**Crystals with the rock-salt structure: effective electron mass and minimum direct gap**

Elk 10.4.9 calculations with LDA provided the effective electron mass and minimum direct gap of the 6 crystals with the rock-salt structure in the table. These calculations used structures relaxed in advance with PBEsol.

```
crystal  electron mass (mₑ)  minimum direct gap (eV)
AgCl                  0.247                     2.96
NaI                   0.251                     3.43
CaS                   0.398                     2.92
NaH                   0.453                     4.38
LiCl                  0.464                     6.22
LiF                   0.912                     8.95
```

The table shows a tendency for the minimum direct gap to rise with the effective electron mass. CaS departs from this tendency: its effective electron mass is larger than that of AgCl (0.398 mₑ against 0.247 mₑ), yet its minimum direct gap is smaller (2.92 eV against 2.96 eV). The minimum direct gap is largest for LiF, at 8.95 eV, and smallest for CaS, at 2.92 eV.